# A comparison of density of states near the Fermi level and surface energy for films with (001) faces

Using PBEsol in SIESTA 5.4.2, the density of states near the Fermi level and surface energy were calculated for 11 films with (001) faces, and these values make up the table below.

```
crystal,crystal structure,film,DOS within 0.2 eV of the Fermi level (states/eV per atom),surface energy (J/m²)
Pt(001),fcc,3.9 Å,1.83,2.521
TiNiSi(001),Pnma,7.0 Å,1.03,3.045
HfNi(001),Cmcm,6.0 Å,1.01,2.522
CrCoSi2(001),P2_1,4.5 Å,0.70,2.579
TaSb2(001),C2/m,7.1 Å,0.67,1.933
W2C(001),Pbcn,7.8 Å,0.61,3.921
Ga4Ni3(001),C2/m,13.7 Å,0.49,1.479
VO2(001),rutile,7.0 Å,0.47,1.556
PdSe2(001),Pa-3,12.7 Å,0.47,0.436
Al2Cu3(001),C2/m,10.3 Å,0.30,1.835
SbTe2I(001),Pmma,17.0 Å,0.25,0.219
```

The two ends of the range of surface energy are W2C(001), with the highest surface energy of 3.921 J/m², and SbTe2I(001), with the lowest surface energy of 0.219 J/m². In most cases, the crystals with a higher density of states near the Fermi level are also the ones whose surface energy is higher, so the two properties tend to rise together. When Pt(001) and W2C(001) are compared, the tendency is reversed: Pt(001) has the higher density of states near the Fermi level, 1.83 states/eV per atom against 0.61 states/eV per atom, yet its surface energy is lower, 2.521 J/m² against 3.921 J/m².